Project table of crystals that contain silicon with band gaps

For this entry we calculated the band gaps of 8 crystals that contain silicon, using PBEsol as implemented in FLEUR. We did not relax the structures again here. They come from an earlier relaxation with LDA. Keep in mind that the mean atomic mass is fixed by the formula and is not an output of the calculations.

```
crystal                band gap (eV)  mean atomic mass (u)
SiGeO4 (Cmmm)                  3.347                    27
SnSiO4 (I4_1md)                2.604                    35
Si3Ge (P3m1)                   0.258                    39
Si3Ge4Sn (P-43m)               0.252                    62
TaNiSi (half-Heusler)          0.000                    89
HgPtSi2 (P-3m1)                0.000                   113
FeCoRuSi (F-43m)               0.000                    61
CoNiSiGe (P4mm)                0.000                    55
```

On the whole, the band gap goes down as the mean atomic mass goes up. Expect some exceptions. For Si3Ge4Sn and CoNiSiGe the rule breaks down. The mean atomic mass is 62 u for Si3Ge4Sn and 55 u for CoNiSiGe, while the band gap is 0.252 eV for Si3Ge4Sn and 0.000 eV for CoNiSiGe, so the band gap of Si3Ge4Sn is larger.